## Computed density of states near the Fermi level and defect formation energy of point defects in crystals that contain tantalum

This page collects 7 point defects in crystals that contain tantalum together with their density of states near the Fermi level and defect formation energy, which we calculated with PBEsol using SIESTA.

```
crystal,crystal structure,defect,DOS within 0.4 eV of the Fermi level (states/eV per atom),defect formation energy (eV)
TiTa2C3,I4/mmm,"Ta vacancy, cell of 29 atoms",0.25,5.81
HfTaCN,Cm,"Ta vacancy (site 2 of 3), cell of 23 atoms",0.29,5.33
TaSi2,P6_422,"Ta vacancy, cell of 26 atoms",0.29,3.70
Ti3TaSi8,Cm,"C interstitial, cell of 25 atoms",0.37,2.54
Ta2AlC,P6_3/mmc,"B interstitial, cell of 33 atoms",0.36,1.89
Ti3TaSi4,Pmmm,"Ta-on-Ti antisite (site 2 of 3), cell of 32 atoms",0.57,0.63
Ti2TaWN2,P4mm,"W-on-Ti antisite (site 1 of 2), cell of 24 atoms",0.69,0.00
```

The defect formation energy ranges from 0.00 eV for the W-on-Ti antisite in Ti2TaWN2 up to 5.81 eV for the Ta vacancy in TiTa2C3. The defect formation energy and the density of states near the Fermi level broadly move in opposite directions here, with a higher defect formation energy typically paired with a lower density of states near the Fermi level. The C interstitial in Ti3TaSi8 and the B interstitial in Ta2AlC break the pattern: the C interstitial in Ti3TaSi8 has the higher defect formation energy of the two (2.54 eV versus 1.89 eV), and still its density of states near the Fermi level (0.37 states/eV per atom) is higher than that of the B interstitial in Ta2AlC (0.36 states/eV per atom). The 3 crystals that contain carbon have a mean defect formation energy of 4.34 eV, while the others average 1.72 eV. These energies describe neutral defects, where atoms are exchanged with the pure elements.